### A look at Fermi velocity and maximum atomic spin moment across crystals that contain manganese

Below you'll find the Fermi velocity and maximum atomic spin moment of 12 crystals that contain manganese. Everything was calculated in VASP at the r2SCAN level. The atomic positions and cells were relaxed with PBEsol first. The mean atomic mass is fixed by the formula alone and isn't an output of the calculations.

```
crystal     structure  mean Fermi velocity (×10⁵ m/s)  mean atomic mass (u)  max. spin moment of an atom (μB)
MnNiSb   half-Heusler                            8.24                  78.5                              3.89
MnPd2Ge       Heusler                            7.23                  85.1                              4.06
MnSi      zinc blende                            5.77                  41.5                              3.18
Mn2CoPd        P4/mmm                            5.11                  68.8                              3.67
Mn2ZnNi        P4/mmm                            4.79                  58.5                              3.71
NbMnC2           Amm2                            3.76                  43.0                              2.77
MnFe2            Fmmm                            3.64                  55.5                              2.43
MnP         NiAs type                            3.64                  43.0                              2.43
MnO          P4_2/mmc                            3.36                  35.5                              3.48
NbMnAs2         P-3m1                            3.35                  74.4                              3.09
MnCrGeP          P3m1                            2.52                  52.6                              2.27
MnCoNi           P3m1                            2.30                  57.5                              2.89
```

The largest maximum atomic spin moment in the table belongs to MnPd2Ge, at 4.06 μB, and the smallest to MnCrGeP, at 2.27 μB. There's a general trend here: the larger the maximum atomic spin moment, the higher the Fermi velocity, more or less. It doesn't hold for MnO compared with NbMnC2. Its maximum atomic spin moment is larger (3.48 μB against 2.77 μB), yet its Fermi velocity, at 3.36 ×10⁵ m/s, is lower than that of NbMnC2, at 3.76 ×10⁵ m/s. NbMnAs2 and MnFe2 don't follow it either: NbMnAs2 has the larger maximum atomic spin moment, 3.09 μB to 2.43 μB for MnFe2, but a Fermi velocity of 3.35 ×10⁵ m/s, which is lower than the 3.64 ×10⁵ m/s of MnFe2.